### Crystals of two elements, with computed Grüneisen parameter, formation energy and entropy at 298 K

The table below lists the Grüneisen parameter, formation energy and entropy at 298 K of 10 crystals of two elements, as calculated with PET-OMAD-S in UPET 0.3.1.

| crystal | structure | Grüneisen parameter at 300 K | formation energy (eV/atom) | entropy at 298 K (J/(K·mol of atoms)) |
|---|---|---|---|---|
| NbW | CsCl type | 1.739 | -0.02 | 33.4 |
| NbW3 | Fm-3m | 1.604 | -0.04 | 32.7 |
| CuRh3 | Cu3Au type | 2.381 | 0.11 | 32.4 |
| TaV3 | Fm-3m | 1.762 | 0.04 | 34.4 |
| ZnS | wurtzite | 0.984 | -0.83 | 29.4 |
| LiZn | Fd-3m | 1.465 | -0.20 | 28.8 |
| NbC | NiAs type | 1.662 | -0.57 | 16.8 |
| Ge2C | I4_1/amd | 0.843 | 0.55 | 22.7 |
| CaGe2 | CdI2 type | 1.192 | -0.51 | 37.0 |
| Ru2P | antifluorite | 1.887 | -0.37 | 26.8 |

When the formation energy is compared with the Grüneisen parameter, no consistent pattern is found for these crystals. The highest formation energy in the table is found for Ge2C, at 0.55 eV/atom, and the lowest formation energy for ZnS, at -0.83 eV/atom.